Results for films that contain germanium: band gap, electron affinity and surface energy relative to the bulk and H2

For 9 films that contain germanium, the table gives the band gap, electron affinity and surface energy relative to the bulk and H2 as calculated with PBEsol in GPAW 26.7.0.

```
crystal          crystal structure              film  band gap (eV)  electron affinity (eV)  surface energy against bulk and H2 (J/m²)
SiGe3Sn2(100)                 Imm2   6.3 Å, H-capped            0.7                   3.786                                      0.343
Si3Ge(100)                    Fmm2  11.7 Å, H-capped            0.7                   3.772                                      0.245
Ge3Sn(110)                    C2/m   8.0 Å, H-capped            1.1                   3.615                                      0.426
Si5Ge(100)                    Imm2   7.7 Å, H-capped            1.1                   3.590                                      0.209
GeSn(10-10)               wurtzite   3.7 Å, H-capped            1.3                   3.523                                      0.346
SiGe(0001)                    R-3m   6.4 Å, H-capped            1.4                   3.364                                      0.295
SiGe5(100)                   I-4m2   6.0 Å, H-capped            1.3                   3.285                                      0.331
Si2Ge3Sn(11-20)               P3m1   4.1 Å, H-capped            1.9                   3.012                                      0.250
SiGe2(100)                    Imma   4.0 Å, H-capped            2.0                   2.900                                      0.284
```

The electron affinity ranges from 2.900 eV for SiGe2(100) to 3.786 eV for SiGe3Sn2(100). The electron affinity and the band gap mostly move in opposite directions: crystals with a larger electron affinity usually show a smaller band gap. The tendency does not hold for SiGe(0001) and SiGe5(100). Although SiGe(0001) has a larger electron affinity (3.364 eV, compared with 3.285 eV), its band gap is larger: 1.4 eV against 1.3 eV.